# Results for crystals that contain arsenic: density and volume per atom

For this report I calculated the density and volume per atom of 16 crystals that contain arsenic with PBE, using VASP 6.6.1, and the results are collected in the table.

```
crystal           density (g/cm³)  volume per atom (Å³)
MgGa3As3 (Pmmm)               4.5                 23.89
Ga3AsP2 (P-4m2)               4.4                 21.77
AlAs4 (I4/mmm)                4.4                 24.52
PtAs (rock salt)             12.5                 17.95
BeSnAs4 (F-43m)               5.6                 20.97
GaAs2 (P6/mmm)                6.1                 19.83
Ga4BAs3 (R3m)                 5.1                 21.01
GdRuAsO (P4/nmm)              8.6                 16.94
Al3As (I4/mmm)                3.7                 17.45
Ga2As3 (R-3c)                 5.2                 23.11
Ga3AsN2 (P-3m1)               6.6                 13.04
BAs2 (P6/mmm)                 5.4                 16.59
PrCuAs2 (I4mm)                6.7                 21.92
Al3B2As (I4/mmm)              3.2                 15.58
Nb3As4 (P-43m)                5.7                 24.06
Bi3As2 (Pn-3m)                7.5                 34.53
```

Of all the crystals in the table, Bi3As2 has the largest volume per atom (34.53 Å³) and Ga3AsN2 the smallest (13.04 Å³). For these crystals, knowing the volume per atom does not tell me much about the density. Density is the mean atomic mass divided by the volume per atom. With the mass in u and the volume in Å³, multiplying by 1.6605 gives the density in g/cm³.

The volumes in this report come from PBE, which usually gives slightly larger values than measurements, and therefore slightly lower densities.